### Change in volume per atom and gap between filled and empty levels for a set of point defects in crystals that contain indium

Calculations with the unnamed code at the r2SCANh level furnish the change in volume per atom and gap between filled and empty levels of the 8 point defects in crystals that contain indium collected in the following table.

<table>
<tr><th>crystal</th><th>crystal structure</th><th>defect</th><th>change in volume (%)</th><th>gap between filled and empty levels (eV)</th></tr>
<tr><td>MgInAg2F7</td><td>Imma</td><td>Tl-doped, cell of 44 atoms</td><td>0.739</td><td>2.539</td></tr>
<tr><td>InN</td><td>wurtzite</td><td>Na-doped, cell of 48 atoms</td><td>0.769</td><td>0.423</td></tr>
<tr><td>In3AgP2Se2</td><td>P-4m2</td><td>Tl-doped, cell of 32 atoms</td><td>0.380</td><td>0.894</td></tr>
<tr><td>ZnIn2SnAs4</td><td>I-42m</td><td>P-doped, cell of 32 atoms</td><td>-0.657</td><td>0.719</td></tr>
<tr><td>InCuSe2</td><td>I-42d</td><td>Sc-doped, cell of 32 atoms</td><td>-0.114</td><td>0.957</td></tr>
<tr><td>CrIn2TeO8</td><td>Cmmm</td><td>F-doped, cell of 24 atoms</td><td>0.952</td><td>1.378</td></tr>
<tr><td>GaInTe2</td><td>I4/mcm</td><td>25% S</td><td>-4.792</td><td>0.403</td></tr>
<tr><td>InAs</td><td>zinc blende</td><td>12.5% B</td><td>-7.689</td><td>0.272</td></tr>
</table>

No crystal in the table exceeds Tl-doped MgInAg2F7 in gap between filled and empty levels (2.539 eV), and none falls below InAs with 12.5% B (0.272 eV). On the whole, crystals with a larger gap between filled and empty levels also have a larger change in volume per atom, though the tendency is not without exceptions. The tendency does not hold for Sc-doped InCuSe2 and Na-doped InN. Although the gap between filled and empty levels of Sc-doped InCuSe2 is larger (0.957 eV as against 0.423 eV), its change in volume per atom of -0.114 % is smaller than the 0.769 % of Na-doped InN.